# Change in volume per atom and distance to the site's neighbours computed for point defects in crystals that contain tungsten

For 11 point defects in crystals that contain tungsten we compute the change in volume per atom and distance to the site's neighbours with PET-OMAD-S+D3(BJ), using UPET, and collect the results in the table below.

```
crystal    crystal structure                                            defect  change in volume (%)  mean distance to neighbours (Å)
WMoS4                  P-6m2  25% Sc, −0.5% biaxial strain in the (0001) plane                -0.176                           2.4446
WMoTe2Se2               P3m1                        Br-doped, cell of 24 atoms                 0.372                           2.5608
W4SeS7                  P3m1                        As-doped, cell of 48 atoms                -0.115                           2.5468
WTeSe                  P-6m2                         I-doped, cell of 24 atoms                 1.911                           2.7283
WMoSe4                 P-6m2                        As-doped, cell of 24 atoms                -0.423                           2.5491
W2SeS3                   R3m                        Sb-doped, cell of 24 atoms                 2.877                           2.7151
WMo2Se6                   Cm                        As-doped, cell of 27 atoms                -0.548                           2.5518
W2Se3S                  P3m1                                          16.7% Br                 0.323                           2.6292
WMoSeS3                   Pm                         P-doped, cell of 24 atoms                -0.930                           2.4264
WMo3S8                 P-6m2                                          12.5% Br                 2.161                           2.6127
WMoSe2S2                P3m1                         P-doped, cell of 36 atoms                -0.032                           2.4151
```

For the change in volume per atom, Sb-doped W2SeS3 marks the upper end of the table at 2.877 %, and P-doped WMoSeS3 marks the lower end at -0.930 %. The table shows a general tendency for the change in volume per atom to rise as the distance to the site's neighbours rises. As-doped WMo2Se6 and P-doped WMoSe2S2 depart from the trend. With a distance to the site's neighbours of 2.5518 Å, As-doped WMo2Se6 exceeds P-doped WMoSe2S2 (2.4151 Å), yet the change in volume per atom of As-doped WMo2Se6, -0.548 %, is smaller than that of P-doped WMoSe2S2, -0.032 %. The mean change in volume per atom is 0.061 % among the 7 crystals that contain molybdenum and 1.249 % among the others.